For 14 crystals that contain selenium, the density, band gap, formation energy and mean nearest-neighbour distance were obtained from PW91 calculations in VASP and are collected in the following table.

```
crystal              density (g/cm³)  band gap (eV)  formation energy (eV/atom)  mean nearest-neighbour distance (Å)
Mg3SeS2 (P3m1)                  2.47           2.66                     -1.4017                                 2.48
Mg2SeS (Ima2)                   2.67           2.69                     -1.3728                                 2.50
Mg2Zn2SeS3 (P3m1)               3.28           1.86                     -1.1093                                 2.41
KIn2AgSe4 (I-4)                 4.47           0.54                     -0.6179                                 2.71
Sr2TiNbSe6 (P4/mmm)             4.99           0.00                     -1.1920                                 2.71
ZrSiSe4 (Cmmm)                  5.00           0.00                     -0.6422                                 2.53
Cd3TeSeS (P3m1)                 5.21           0.00                     -0.5478                                 2.66
TiSe (CsCl type)                6.38           0.00                     -0.8578                                 2.78
GaAuSe2 (P3m1)                  6.59           0.00                     -0.2386                                 2.51
HfSnSe4 (P-4m2)                 6.61           0.00                     -0.6249                                 2.67
GePbSe2 (P4/mmm)                6.80           0.00                     -0.3412                                 2.99
Zn4PtTe4Se (P4mm)               7.10           0.00                     -0.0749                                 2.69
CdPbSe2 (P4/mmm)                7.37           0.00                     -0.4956                                 2.99
Pb4Te2SeS (P2/m)                7.83           0.58                     -0.4882                                 3.11
```

A higher density is generally accompanied by a larger mean nearest-neighbour distance, although the trend is not strict. This tendency does not hold for GaAuSe2 and KIn2AgSe4. Although GaAuSe2 has the higher density of the two (6.59 g/cm³ against 4.47 g/cm³), its mean nearest-neighbour distance, 2.51 Å, is smaller than that of KIn2AgSe4, 2.71 Å. The smallest mean nearest-neighbour distance is obtained for Mg2Zn2SeS3, with 2.41 Å, and the largest for Pb4Te2SeS, with 3.11 Å.